# Crystals that contain carbon: calculated elastic constant C11, elastic constant C12 and shear modulus

The table below lists the elastic constant C11, elastic constant C12 and shear modulus of 8 crystals that contain carbon, calculated with SevenNet-0 in SevenNet.

| crystal | structure | C11 (GPa) | C12 (GPa) | shear modulus (GPa) |
|---|---|---|---|---|
| HfTa2C3 | P-3m1 | 451 | 191 | 131 |
| TiMoC | P3m1 | 331 | 119 | 91 |
| ZrSi2C3 | P6_3mc | 312 | 125 | 67 |
| Si3GeSnC3 | R3m | 216 | 88 | 57 |
| Zr4AlGeC2 | P-6m2 | 173 | 85 | 45 |
| Zr4HfC2O3 | R-3m | 305 | 186 | 43 |
| Si9C | I-4 | 138 | 66 | 39 |
| Si5Sn2C | P-42m | 99 | 64 | 25 |

The highest shear modulus in the table belongs to HfTa2C3, at 131 GPa, and the lowest to Si5Sn2C, at 25 GPa. There is a broad tendency for a higher elastic constant C11 to go with a higher shear modulus. Compare Zr4HfC2O3 with Si3GeSnC3: the former has the higher elastic constant C11, at 305 GPa against 216 GPa, but its shear modulus of 43 GPa is lower than the 57 GPa of Si3GeSnC3.

The calculations cannot confirm that all of these crystals can be made. Some have so far been described only on paper.